Comparing crystals of space group P-3m1 by densities of states near the Fermi level

The following table holds results for 10 crystals of space group P-3m1, namely their densities of states near the Fermi level. These were computed with AM05 in Quantum ESPRESSO. The crystal structures used here were relaxed beforehand with PBEsol. Unlike the other columns, the mean atomic mass needs no calculation, since it is fixed by the formula alone.

<table>
<tr><th>crystal</th><th>mean atomic mass (u)</th><th>DOS within 0.2 eV of the Fermi level (states/eV per atom)</th></tr>
<tr><td>HfCrSb2</td><td>118.50</td><td>0.6</td></tr>
<tr><td>CrCoTe2</td><td>91.53</td><td>0.8</td></tr>
<tr><td>CrNiTe2</td><td>91.47</td><td>0.7</td></tr>
<tr><td>CrFeTe2</td><td>90.76</td><td>0.5</td></tr>
<tr><td>MnCrTe2</td><td>90.53</td><td>0.6</td></tr>
<tr><td>WMoN2</td><td>76.95</td><td>0.4</td></tr>
<tr><td>TaNbN2</td><td>75.47</td><td>0.2</td></tr>
<tr><td>NbRuN2</td><td>55.50</td><td>0.6</td></tr>
<tr><td>TiMoN2</td><td>42.96</td><td>0.3</td></tr>
<tr><td>TiNbN2</td><td>42.20</td><td>0.4</td></tr>
</table>

The mean atomic mass mostly follows the density of states near the Fermi level, so that a higher density of states near the Fermi level tends to come with a higher mean atomic mass. TaNbN2 and TiNbN2 are one counterexample. The density of states near the Fermi level of TiNbN2 (0.4 states/eV per atom) is higher than that of TaNbN2 (0.2 states/eV per atom), but the mean atomic mass of TiNbN2 (42.20 u) is lower than that of TaNbN2 (75.47 u).